# Calculated minimum direct gap and effective electron mass for crystals of four elements

Below are the minimum direct gap and effective electron mass of 13 crystals of four elements. We calculated them with PBE, using ABINIT 10.8.3. One column is different: the mean atomic mass is taken from the formula, not from the calculations.

| crystal | structure | minimum direct gap (eV) | mean atomic mass (u) | electron mass (mₑ) |
|---|---|---|---|---|
| Mg2TiSiO6 | R3 | 3.5 | 22 | 2.12 |
| Mg4SiGeO8 | P3m1 | 3.8 | 23 | 0.42 |
| ScVSi2O8 | I-4m2 | 1.1 | 23 | 2.58 |
| Sc2AlGaO6 | Cm | 2.8 | 28 | 0.54 |
| AlAgSi2N4 | I-4 | 2.5 | 31 | 0.33 |
| AlGaCu2O4 | P-3m1 | 1.9 | 36 | 0.53 |
| ScAlInN3 | Cm | 1.9 | 38 | 0.27 |
| Li2TaNbO6 | P4/m | 2.4 | 38 | 0.47 |
| Si2GeSn3N8 | Pm | 1.2 | 43 | 0.23 |
| LuAlGa2O6 | R3 | 3.5 | 44 | 0.31 |
| TiTaGaO6 | P4_2nm | 1.9 | 44 | 1.03 |
| MgZn2SeS2 | P3m1 | 1.6 | 50 | 0.16 |
| ZnCdW2O8 | P2 | 3.0 | 56 | 1.72 |

The minimum direct gap ranges from 1.1 eV for ScVSi2O8 to 3.8 eV for Mg4SiGeO8. These crystals show no clear relation between minimum direct gap and mean atomic mass. For the 9 crystals that contain oxygen, the minimum direct gap averages 2.7 eV. For all the others it averages 1.8 eV.